Change in volume per atom and substitution energy of point defects in crystals that contain copper

For 15 point defects in crystals that contain copper, the change in volume per atom and substitution energy were calculated at the PET-OMat-S level in UPET 0.3.1. The results are tabulated below.

```
crystal     crystal structure                                                               defect  change in volume (%)  substitution energy (eV)
CuBC4N4                 P-43m                                           Ag-doped, cell of 40 atoms                 4.402                       0.8
NaCu2             cubic Laves                                           Cd-doped, cell of 24 atoms                 3.781                      -0.1
Cu2SiS3                    Cc                                           In-doped, cell of 36 atoms                 2.416                       0.1
AlCu3                  P4/mmm                                           Cd-doped, cell of 32 atoms                 1.635                       1.1
Cu2ZnSnSe4              I-42m                                           Bi-doped, cell of 32 atoms                 1.136                       0.8
CuAgS                    Pnma                                           Se-doped, cell of 24 atoms                 0.965                       0.2
Al2CuPt                  P4mm                                           Au-doped, cell of 32 atoms                 0.707                       1.1
FeCu2GeS4               I-42m                                           Li-doped, cell of 32 atoms                 0.377                      -2.0
Cu2Sb                  P4/nmm  Ni-doped, −1.5% biaxial strain in the (001) plane, cell of 24 atoms                -0.621                      -0.4
MgCu3Se2S2               P3m1                                           Ga-doped, cell of 32 atoms                -0.672                       0.4
Mg2GaCuSe4              I-42m                                            S-doped, cell of 40 atoms                -0.799                      -0.2
ZnCu2GeSe4              I-42m                                            P-doped, cell of 32 atoms                -1.118                       0.6
CuCSN                     R3m                                           Ni-doped, cell of 32 atoms                -1.202                       0.6
FeCu2SnS4                Fmm2                                           Ga-doped, cell of 32 atoms                -1.621                      -0.9
Cu2ZnSnS4                 I-4                                            C-doped, cell of 32 atoms                -2.574                       4.0
```

Sorting the entries by substitution energy did not bring any order into the change in volume per atom. The defects were treated as neutral. Energies were referenced to exchange of atoms with the pure elements.